**Table of density of states near the Fermi level, change in volume per atom and substitution energy for lead-doped crystals**

Each of the 16 lead-doped crystals in the table was calculated with r2SCAN in the unnamed code, and the columns give the resulting density of states near the Fermi level, change in volume per atom and substitution energy.

```
crystal,crystal structure,defect,DOS within 0.4 eV of the Fermi level (states/eV per atom),change in volume (%),substitution energy (eV)
Ta2VC3,Immm,"Pb-doped, cell of 30 atoms",0.37,2.74,8.2
Ta3NbC4,Cmmm,"Pb-doped, cell of 32 atoms",0.32,2.56,8.0
TaNbC2,P-6m2,"Pb-doped, cell of 36 atoms",0.38,2.34,6.4
NaTiO2,R3m,"Pb-doped, cell of 28 atoms",0.33,8.57,5.6
VO2,P4_2/mnm,"Pb-doped, cell of 24 atoms",0.35,5.39,5.6
Al2CoAg,P4/mmm,"Pb-doped, cell of 32 atoms",0.24,3.18,2.6
Pt2WMo,Pmm2,"Pb-doped, cell of 32 atoms",0.58,1.55,2.4
Sr6TaO8,Fm-3m,"Pb-doped, cell of 30 atoms",0.05,0.45,2.3
Ni4Si3Ge,R3,"Pb-doped, cell of 32 atoms",0.38,3.44,2.1
Nb2AlC,P6_3/mmc,"Pb-doped, cell of 32 atoms",0.36,1.52,1.2
In2Pt,antifluorite,"Pb-doped, cell of 24 atoms",0.41,1.00,0.7
CoSn2,I4/mcm,"Pb-doped, cell of 24 atoms",0.50,0.94,0.5
Sc6In2O,Fm-3m,"Pb-doped, cell of 36 atoms",1.05,0.20,0.2
GaInSb2,Cm,"Pb-doped, cell of 32 atoms",0.38,1.96,0.0
Li5Al4,C2/m,"Pb-doped, cell of 72 atoms",0.14,0.90,-0.1
MgSc,CsCl type,"Pb-doped, cell of 32 atoms",0.95,-0.34,-1.3
```

The change in volume per atom ranges from -0.34 % for Pb-doped MgSc to 8.57 % for Pb-doped NaTiO2. Crystals with a higher substitution energy mostly have a larger change in volume per atom as well, though not without exception. The tendency does not hold for Pb-doped Sr6TaO8 and Pb-doped GaInSb2. With 2.3 eV against 0.0 eV, Pb-doped Sr6TaO8 leads in substitution energy, while its change in volume per atom of 0.45 % is smaller than the 1.96 % of Pb-doped GaInSb2. Defect energies are for neutral defects, with atoms exchanged with the pure elements.